# Mean nearest-neighbour distance, interlayer binding energy and layer spacing of sheets that contain gallium

Here are mean nearest-neighbour distance, interlayer binding energy and layer spacing of 8 sheets that contain gallium. Every number comes from a PBE+D3(BJ) calculation in GPAW 26.7.0.

```
crystal                            form  mean nearest-neighbour distance (Å)  binding energy of the two layers (J/m²)  layer spacing (Å)
GaTe               parallel, Te over Te                               2.5640                                   0.1848               9.13
Ga2SeS           turned 180°, Se over S                               2.4191                                   0.1921               8.48
GaCBr           turned 180°, Br over Ga                               2.0751                                   0.2808              10.21
GaInS2        parallel, S over a hollow                               2.4466                                   0.2862               7.90
GaInSeS   turned 180°, Se over a hollow                               2.5133                                   0.2902               8.01
GaInTeSe  turned 180°, Se over a hollow                               2.6433                                   0.3087               8.23
GaInTe2      parallel, Te over a hollow                               2.6910                                   0.3111               8.48
GaTlTeSe  turned 180°, Te over a hollow                               2.6585                                   0.3349               8.18
```

As a rule, interlayer binding energy and mean nearest-neighbour distance go up together here: a higher interlayer binding energy mostly comes with a larger mean nearest-neighbour distance. The tendency breaks for GaCBr and GaTe. Although the interlayer binding energy of GaCBr (0.2808 J/m²) is higher than that of GaTe (0.1848 J/m²), the mean nearest-neighbour distance of GaCBr (2.0751 Å) is smaller than that of GaTe (2.5640 Å). 4 of the crystals contain indium. Their mean interlayer binding energy is 0.2990 J/m², compared with 0.2481 J/m² for the rest.